### Table of density and mean nearest-neighbour distance for crystals of three elements

For 18 crystals of three elements, the density and mean nearest-neighbour distance were calculated with HSE06 in the unnamed plane-wave code and collected in the table below. Unlike the other columns, the mean atomic mass came directly from the formula of each crystal.

| crystal | structure | density (g/cm³) | mean atomic mass (u) | mean nearest-neighbour distance (Å) |
|---|---|---|---|---|
| In5Au6Bi | R32 | 11.81 | 163.74 | 2.8081 |
| In2SeS | P4/nmm | 5.95 | 85.17 | 2.7814 |
| ZrTa8Nb | P-1 | 14.63 | 163.17 | 2.8420 |
| Nb5Co4W | P4/mmm | 10.18 | 88.41 | 2.6485 |
| CoNiPt4 | P4/nmm | 17.42 | 149.66 | 2.6652 |
| AgPN2 | I-42d | 6.30 | 41.71 | 1.8288 |
| TaNbC2 | R-3m | 11.21 | 74.47 | 2.2204 |
| HfTi2Te3 | P-62c | 8.40 | 109.50 | 2.8007 |
| TaNbPd2 | Pmma | 12.34 | 121.67 | 2.6870 |
| Zr2AlSi2 | Immm | 5.17 | 53.12 | 2.5738 |
| NiCuO2 | I4_122 | 6.25 | 38.56 | 1.8896 |
| ZrHf2C3 | I4/mmm | 10.61 | 80.71 | 2.3197 |
| Al4CoPd4 | Cm | 7.85 | 65.84 | 2.4891 |
| BaMgSi3 | I-4m2 | 3.67 | 49.18 | 2.8140 |
| CaZrN2 | R-3m | 5.02 | 39.83 | 2.3084 |
| HfPbO3 | R3m | 9.97 | 86.74 | 2.1068 |
| As2SeO2 | I4/mmm | 6.21 | 52.16 | 2.2742 |
| ZrSnO4 | C2/m | 5.27 | 45.66 | 1.9903 |

Where the mean atomic mass was higher, the density was mostly higher too. An example that did not follow was HfTi2Te3 against TaNbC2. The mean atomic mass was 109.50 u for HfTi2Te3 and 74.47 u for TaNbC2, yet the density of HfTi2Te3 (8.40 g/cm³) was lower than that of TaNbC2 (11.21 g/cm³). The lower density of HfTi2Te3 comes entirely from the space its atoms occupy. Its volume per atom is 21.658 Å³, compared with 11.027 Å³ for TaNbC2, and this more than offsets its heavier atoms. Another exception was found for Zr2AlSi2, which had a higher mean atomic mass than AgPN2 (53.12 u and 41.71 u) but a density that was lower (5.17 g/cm³ and 6.30 g/cm³). Zr2AlSi2 is the less dense of the two although its atoms are heavier. The reason is that they take up more room, with a volume per atom of 17.062 Å³ against 10.999 Å³ for AgPN2. Of all entries, CoNiPt4 had the highest density, at 17.42 g/cm³, and BaMgSi3 the lowest, at 3.67 g/cm³.